### Data set on point defects in crystals that contain titanium, with outward shift of the neighbours and maximum shift of a host atom

PBE calculations in VASP 6.6.1 gave the outward shift of the neighbours and maximum shift of a host atom listed here for 19 point defects in crystals that contain titanium.

```
crystal    crystal structure                                                                                      defect  mean outward shift of neighbours (Å)  max. shift of a host atom (Å)
ZrHf2TiO8                 Pm                                                   O vacancy (site 2 of 8), cell of 23 atoms                                  −0.1                           0.23
TiCoSi                 P-62m                                        Si vacancy (next to 3 Co and 6 Ti), cell of 26 atoms                                  −0.1                           0.22
HfTiO4                  Pmma                                                         Ti-on-Hf antisite, cell of 24 atoms                                  −0.1                           0.11
HfTiN                 Pmn2_1                                                         Ti-on-Hf antisite, cell of 24 atoms                                  −0.1                           0.07
TiTaNbAl9               Fmm2                                  Al vacancy (next to 8 Al, 2 Ta and 2 Ti), cell of 35 atoms                                   0.0                           0.17
Ti3Ir                  Pm-3n                                                                Ti vacancy, cell of 31 atoms                                   0.0                           0.41
Ti3WSi4                 Pmm2  Si-on-Ti antisite (site 3 of 3), −0.5% biaxial strain in the (001) plane, cell of 32 atoms                                   0.0                           0.11
ZrTiO4                Pmc2_1                                                  O vacancy (next to 2 Ti), cell of 23 atoms                                   0.0                           0.15
TiAl6W                  C2/m                            Ti-on-Al antisite (next to 8 Al, 1 Ti and 3 W), cell of 24 atoms                                   0.0                           0.04
TiTaNbC3                P3m1                                                         Ta-on-Nb antisite, cell of 24 atoms                                   0.0                           0.01
TiRu               CsCl type                                                         Ti-on-Ru antisite, cell of 32 atoms                                   0.0                           0.03
Hf2Ti2CN3               R-3m                                                                 C vacancy, cell of 31 atoms                                   0.0                           0.05
SrTiO3                  Amm2                                                   O vacancy (5-fold site), cell of 29 atoms                                   0.0                           0.25
Ti4C3N                  R-3m                                                  Ti vacancy (next to 6 C), cell of 31 atoms                                   0.1                           0.06
Mg2TiSiO6                 Cm                                                  Mg vacancy (6-fold site), cell of 29 atoms                                   0.1                           0.19
ZrTi2N3                P-3m1                                                  N vacancy (next to 6 Ti), cell of 23 atoms                                   0.1                           0.07
BaSrTi2O6               Imm2                                                   O vacancy (site 3 of 3), cell of 29 atoms                                   0.1                           0.11
TiNiO3                   R-3                                                                Ni vacancy, cell of 39 atoms                                   0.1                           0.17
Ti5SiN8                  I-4                                                  Ti vacancy (site 1 of 2), cell of 27 atoms                                   0.1                           0.15
```

No clear relation between outward shift of the neighbours and maximum shift of a host atom was found in this table.